### Results for crystals that contain aluminium: density and formation energy

For 8 crystals that contain aluminium, the table gives the density and formation energy, all calculated in GPAW 26.7.0 at the r2SCAN level.

```
crystal	density (g/cm³)	formation energy (eV/atom)
Ti2AlN (P6_3/mmc)	4.331	-1.2819
Al4Ir2Ru2Mo (P3m1)	8.649	-0.2022
Al2InSb2As (Cm)	4.696	-0.3409
Al3Ni2Ru (Cmmm)	6.714	-0.7165
AlInS3 (R3c)	4.041	-0.9708
YAl2 (cubic Laves)	3.921	-0.5995
AlSb2As2N (I-4m2)	5.075	0.2942
AlPO4 (C222_1)	2.322	-2.7793
```

The formation energy and the density mostly move together, so a higher formation energy usually means a higher density. Compare Al2InSb2As with Al3Ni2Ru. Although the formation energy of Al2InSb2As is higher (-0.3409 eV/atom against -0.7165 eV/atom), its density is lower, at 4.696 g/cm³ against 6.714 g/cm³. The same happens with YAl2 and Ti2AlN: YAl2 has the higher formation energy, -0.5995 eV/atom versus -1.2819 eV/atom, while its density is lower, 3.921 g/cm³ versus 4.331 g/cm³. The highest formation energy in the table belongs to AlSb2As2N, at 0.2942 eV/atom, and the lowest formation energy belongs to AlPO4, at -2.7793 eV/atom.

Some of these crystals exist only on paper, and calculations of this kind can't say whether all of them can be made.